Using VASP with PBE+U, we calculated the volume per atom, formation energy and net spin moment per atom of 7 crystals of space group Cmmm. The table summarizes the values. The mean atomic mass column follows from the chemical formula and does not depend on the calculations.

| crystal | mean atomic mass (u) | volume per atom (Å³) | formation energy (eV/atom) | net moment per atom (μB) |
|---|---|---|---|---|
| Li5MnF8 | 17.3 | 10.5 | −3.053 | 0.286 |
| KVW2O9 | 46.3 | 14.0 | −2.244 | 0.000 |
| K2VW5O18 | 51.4 | 14.4 | −2.278 | 0.038 |
| NaLa4NiO8 | 54.7 | 13.9 | −3.071 | 0.071 |
| Rb2VW5O18 | 55.0 | 14.4 | −2.289 | 0.038 |
| Cs2VW5O18 | 58.6 | 14.5 | −2.298 | 0.038 |
| Eu2GaPt9 | 177.4 | 18.9 | −0.624 | 0.000 |

The highest formation energy in the table belongs to Eu2GaPt9 (−0.624 eV/atom), and the lowest belongs to NaLa4NiO8 (−3.071 eV/atom). The net spin moment per atom and the formation energy mostly move in opposite directions. A crystal with a larger net spin moment per atom usually has a lower formation energy. One exception: Li5MnF8 has a larger net spin moment per atom than NaLa4NiO8 (0.286 μB against 0.071 μB), while the formation energy of Li5MnF8 is higher (−3.053 eV/atom against −3.071 eV/atom).

The calculations do not establish that every crystal here can be made, and a few exist only on paper.